# Calculated volume per atom and minimum direct gap for crystals of three elements

Logged here are 6 crystals of three elements with their volume per atom and minimum direct gap, computed at the PBE+D3(BJ) level using SIESTA.

| crystal | volume per atom (Å³) | minimum direct gap (eV) |
|---|---|---|
| Al3InP4 (P-43m) | 21.723 | 1.7 |
| BaIF (P4/nmm) | 28.807 | 4.2 |
| GaAlP2 (P3m1) | 20.517 | 1.7 |
| SiP2O7 (P2_1/c) | 9.628 | 4.8 |
| Ba2SO (R-3m) | 26.404 | 2.2 |
| SiPbC2 (P3m1) | 14.347 | 0.4 |

Volume per atom runs from 9.628 Å³ for SiP2O7 up to 28.807 Å³ for BaIF. Volume per atom and minimum direct gap do not appear to be connected in any clear way across these crystals.